The table below lists the density of states near the Fermi level, distance to the site's neighbours and change in volume per atom of 11 point defects in crystals that contain tin, as calculated with r2SCAN in the unnamed plane-wave code.

```
crystal	crystal structure	defect	DOS within 0.4 eV of the Fermi level (states/eV per atom)	mean distance to neighbours (Å)	change in volume (%)
Sn	I4/mmm	3.12% Pb	0.53	3.408	0.91
RhSn2	I4/mcm	Bi-doped, cell of 24 atoms	0.37	3.273	1.12
Mg6AlSn	P-6m2	In-doped, cell of 24 atoms	0.38	3.135	0.59
Cu5AuSn2	Amm2	12.5% Pb	0.26	2.887	1.03
Au5Sn	R32	Rh-doped, cell of 24 atoms	0.37	2.885	-2.12
Cu2AuPd6Sn3	Pmmm	12.5% Ga	0.43	2.806	0.77
Cd2SnSe2S	P3m1	25% Ga	0.19	2.794	-1.70
Si3GeSn4	R3m	6.25% In, +1% biaxial strain in the (0001) plane	0.16	2.728	0.56
SiSn2Pb	P2_1/m	As-doped, cell of 32 atoms	0.14	2.687	-1.19
Ni3Au3Sn2	R-3m	8.33% Zn	0.45	2.663	-1.02
Si3Ge4Sn	Cm	B-doped, cell of 32 atoms	0.10	2.190	-2.68
```

Comparing the columns shows that a larger change in volume per atom mostly accompanies a larger distance to the site's neighbours, even if the pattern has exceptions. A counterexample appears with Rh-doped Au5Sn and Si3GeSn4 with 6.25% In: with 2.885 Å against 2.728 Å, Rh-doped Au5Sn has the larger distance to the site's neighbours, and still its change in volume per atom is smaller, at -2.12 % compared with 0.56 %. The 3 crystals that contain silicon have a mean distance to the site's neighbours of 2.535 Å, while the remaining crystals average 2.981 Å.